### Computed values of lattice parameter a and maximum zone-centre phonon frequency without LO shift for crystals of space group R-3m that contain chlorine

The lattice parameter a and maximum zone-centre phonon frequency without LO shift of 6 crystals of space group R-3m that contain chlorine were obtained from vdW-DF-C09 calculations run in SIESTA 5.4.2, and the results are tabulated here.

| crystal | a (Å) | max. phonon at Γ, no LO shift (cm⁻¹) |
|---|---|---|
| NiCl2 | 3.409 | 270 |
| ZnCl2 | 3.529 | 263 |
| MnCl2 | 3.624 | 262 |
| CdCl2 | 3.815 | 234 |
| HgCl2 | 3.880 | 230 |
| CaCl2 | 4.098 | 232 |

In most cases, a larger lattice parameter a went with a lower maximum zone-centre phonon frequency without LO shift. One counterexample was CaCl2, whose lattice parameter a of 4.098 Å was larger than that of HgCl2, at 3.880 Å. Its maximum zone-centre phonon frequency without LO shift, 232 cm⁻¹, was nevertheless higher than the 230 cm⁻¹ found for HgCl2. The series ZnCl2 3.529 Å, CdCl2 3.815 Å, HgCl2 3.880 Å differed in one element only, taken from successive rows of one group. Each step down gave a higher lattice parameter a. No crystal in the table had a lattice parameter a above that of CaCl2, which was 4.098 Å, or below that of NiCl2, which was 3.409 Å.